Given below are net spin moments per atom of 8 crystals of space group P-3m1, as calculated with r2SCAN using VASP. The crystal structures had been relaxed with a different method, PBE, before these calculations. The mean atomic mass column is fixed by composition and is not a result of the calculations.

```
crystal    net moment per atom (μB)  mean atomic mass (u)
VMnBi2                          1.5                   131
CrAuS2                          0.7                    78
TaMnP2                          0.6                    74
VCrAs2                          1.1                    63
Cs2LiFeF6                       0.5                    44
Rb2LiFeF6                       0.5                    35
K2LiFeF6                        0.5                    25
Na2LiFeF6                       0.5                    22
```

The mean net spin moment per atom is 0.5 μB for the 4 crystals that contain iron and 1.0 μB for all others. A tendency is seen: as the net spin moment per atom rises, the mean atomic mass mostly rises with it. The trend is not followed by VCrAs2 and CrAuS2. The net spin moment per atom of VCrAs2 is larger (1.1 μB, against 0.7 μB for CrAuS2), while the mean atomic mass of VCrAs2, at 63 u, is lower than the 78 u of CrAuS2.